Density of states near the Fermi level and distance to the site's neighbours across point defects in crystals that contain selenium

Listed here are 7 point defects in crystals that contain selenium together with their density of states near the Fermi level and distance to the site's neighbours, each obtained from a PBE+D3(BJ) calculation in the unnamed code.

| crystal | crystal structure | defect | DOS within 0.4 eV of the Fermi level (states/eV per atom) | mean distance to neighbours (Å) |
|---|---|---|---|---|
| Pt3Se4S2 | P3m1 | 3.57% Br | 0.25 | 2.608 |
| Pt5Se8S2 | P-3m1 | Cl-doped, cell of 60 atoms | 0.26 | 2.564 |
| PtSeS | P3m1 | 25% Cl | 0.32 | 2.585 |
| W2Te3Se | Pm | 12.5% Nb | 0.33 | 2.813 |
| TaW3Se4S4 | P3m1 | Sc-doped, cell of 36 atoms | 0.33 | 2.612 |
| ZrTi2Se5S | P3m1 | 20% Bi | 0.38 | 3.026 |
| NbMoSe2S2 | P-6m2 | 25% Cl | 0.61 | 2.543 |

At 3.026 Å, the distance to the site's neighbours of ZrTi2Se5S with 20% Bi is the largest listed, whereas that of NbMoSe2S2 with 25% Cl, at 2.543 Å, is the smallest. Whatever the density of states near the Fermi level, the distance to the site's neighbours varies without any evident dependence on it in this set. A mean distance to the site's neighbours of 2.586 Å is found for the 3 crystals that contain platinum, compared with 2.748 Å for all other entries.